Static permittivity and minimum direct gap for a set of crystals of two elements

Calculations with PBE in Quantum ESPRESSO give the static permittivity and minimum direct gap of the 13 crystals of two elements listed here.

| crystal | structure | static relative permittivity | minimum direct gap (eV) |
|---|---|---|---|
| Li3As | Fm-3m | 22.36 | 2.31 |
| GeC | zinc blende | 11.17 | 3.17 |
| Na2Te | antifluorite | 7.99 | 2.02 |
| LiC | Immm | 6.44 | 3.56 |
| Li2Te | antifluorite | 8.74 | 3.16 |
| RbF | CsCl type | 14.74 | 5.93 |
| SiS2 | I-42d | 7.46 | 3.30 |
| KI | NiAs type | 5.94 | 3.77 |
| MgO | Pm-3n | 4.67 | 2.92 |
| Li3As | P6_3/mmc | 12.37 | 1.76 |
| Na2S | antifluorite | 7.09 | 2.45 |
| B6P | R-3m | 7.77 | 2.51 |
| K2S | antifluorite | 6.19 | 2.53 |

The static permittivity ranges from 4.67 for MgO to 22.36 for Li3As (Fm-3m). In this table, the minimum direct gap and the static permittivity show no clear relation to each other. A mean static permittivity of 12.48 is found for the 4 crystals that contain lithium, against 8.11 for all other entries.